Computed band gaps across crystals of space group P3m1 that contain germanium

For this exercise we computed the band gaps of 6 crystals of space group P3m1 that contain germanium with WC, using Elk 10.4.9, and collected the results in the following table. The structures entering these calculations come from an earlier relaxation with PBEsol. Only the mean atomic mass stands apart here, as it is obtained from the formula and not from the calculations.

```
crystal     mean atomic mass (u)  band gap (eV)
Ge2PbTe2Se                   114          0.473
SiGe3                         61          0.000
Ge3TeSeS                      76          0.337
Si2Ge                         43          0.450
TaNbGe                       115          0.000
Ge2SnTe2Se                   100          0.319
```

If you compare the band gap with the mean atomic mass, you will not find a consistent pattern in this table. If we split the table into the 3 crystals that contain selenium and the remaining ones, the mean band gap is 0.376 eV for the first group and 0.150 eV for the second.